## Young's modulus and volume per atom of crystals that contain sulfur

For 7 crystals that contain sulfur, the Young's modulus and volume per atom were calculated at the PET-MAD-S 1.6 level in UPET. The results are tabulated below.

| crystal | Young's modulus (GPa) | volume per atom (Å³) |
|---|---|---|
| Ge3TeSeS (Cm) | 46.5 | 24.556 |
| Zn3Cd2Se2S3 (R3m) | 61.6 | 23.045 |
| Mg2Cd3Te4S (Cm) | 36.1 | 32.166 |
| Mg2SeS (P3m1) | 49.8 | 24.488 |
| ZnCdCu4Sn2S8 (C2) | 68.6 | 20.541 |
| Li2In2SeS3 (C2) | 45.4 | 23.627 |
| LiScS2 (P-6m2) | 54.6 | 20.919 |

As a rule, where the volume per atom was larger, the Young's modulus was lower. Against the tendency, Ge3TeSeS shows a larger volume per atom than Li2In2SeS3 (24.556 Å³ vs. 23.627 Å³), while its Young's modulus is higher (46.5 GPa vs. 45.4 GPa). ZnCdCu4Sn2S8 came out with the highest Young's modulus, 68.6 GPa. At the other end, Mg2Cd3Te4S gave 36.1 GPa. ZnCdCu4Sn2S8 and LiScS2 had nearly the same volume per atom (20.541 Å³ and 20.919 Å³) but clearly different Young's modulus: 68.6 GPa against 54.6 GPa.

It was not determined here whether each crystal could actually be produced. Some existed only as calculated structures.